### Calculated energy above the bulk and ionisation energy for sheets that contain germanium

Below are the calculated energy above the bulk and ionisation energy of 7 sheets that contain germanium. The calculations used rVV10 as implemented in the unnamed plane-wave code.

```
crystal             form  energy above the bulk (J/m²)  ionisation energy (eV)
HfTiGe2Te8      2 layers                          0.48                     4.8
GeSnSb4Se8      2 layers                          0.40                     5.3
GeBiTe3         4 layers                          0.38                     5.1
Cr2SiGeTe6      2 layers                          0.38                     5.2
GeSnBi4S8   single layer                          0.36                     6.1
Ge2BrN          2 layers                          0.34                     5.7
TiGeO3      single layer                          0.30                     5.9
```

Crystals with a higher energy above the bulk tend to have a lower ionisation energy, though not in every case. The tendency does not hold for GeSnSb4Se8 and GeBiTe3. Although the energy above the bulk of GeSnSb4Se8 is higher (0.40 J/m² compared with 0.38 J/m²), its ionisation energy of 5.3 eV is higher than the 5.1 eV of GeBiTe3. The mean energy above the bulk is 0.41 J/m² for the 3 crystals that contain tellurium and 0.35 J/m² for all other entries. The highest energy above the bulk in the table belongs to HfTiGe2Te8 (0.48 J/m²), the lowest to TiGeO3 (0.30 J/m²).